The following table brings together 10 crystals of four elements, with band gap and effective electron mass for each, as calculated with rev-vdW-DF2 in the program VASP. All values refer to crystal structures that were relaxed beforehand with PBEsol.

```
crystal     structure  band gap (eV)  electron mass (mₑ)
Sr2HfTiO6        Pmm2           2.50               1.948
La2ScAlO6      P4/mmm           2.96               0.630
AlGaSeS2           Cm           1.09               0.596
ScAlInN3         P3m1           1.69               0.539
Sr2ZrSnO6        I4/m           4.16               0.519
SiGe2SnO8        Immm           1.96               0.260
Sc2AlIn3N6         Cm           1.27               0.196
Al2Ga2Se5S         Cm           0.73               0.194
Y2Ga3InN6        P31m           0.97               0.161
YGa3In2N6        P31m           1.05               0.153
```

The largest effective electron mass in the table belongs to Sr2HfTiO6, at 1.948 mₑ, while YGa3In2N6 sits at the other end with 0.153 mₑ. In most cases, the crystals with the larger effective electron mass are also the ones with the larger band gap.

AlGaSeS2 and SiGe2SnO8 go against the tendency: AlGaSeS2 has the larger effective electron mass of the two (0.596 mₑ against 0.260 mₑ), while its band gap is smaller (1.09 eV against 1.96 eV). Among the 4 entries that contain oxygen, the mean effective electron mass is 0.839 mₑ, while for the others it is 0.306 mₑ.